# Calculated electronic permittivity, formation energy and Debye temperature for crystals that contain chlorine

For 7 crystals that contain chlorine, the table gives electronic permittivity, formation energy and Debye temperature. Everything in it was computed with PBE in VASP 6.6.1.

```
crystal            electronic relative permittivity  formation energy (eV/atom)  elastic Debye temperature (K)
Mg2PCl (P3m1)                                  5.40                     -1.0762                          311.4
Ba3SrCl4F4 (I4mm)                              2.91                     -3.2846                          240.5
Na6BrCl5 (Cmmm)                                2.54                     -1.7969                          282.1
RbKHfCl6 (F-43m)                               2.75                     -2.0086                          140.2
RbKSr2Cl6 (Cmmm)                               2.47                     -2.2842                          196.2
LiAgCl2 (Pmn2_1)                               3.06                     -1.1655                          157.2
Li6CdCl8 (Fm-3m)                               3.05                     -1.6841                          306.4
```

Going up in electronic permittivity, the formation energy mostly goes up as well: a higher electronic permittivity tends to come with a higher formation energy. Ba3SrCl4F4 and Na6BrCl5 go against it. The electronic permittivity of Ba3SrCl4F4 is higher than that of Na6BrCl5 (2.91 and 2.54), but the formation energy of Ba3SrCl4F4 is lower: -3.2846 eV/atom compared with -1.7969 eV/atom. The electronic permittivity ranges from 2.47 for RbKSr2Cl6 up to 5.40 for Mg2PCl.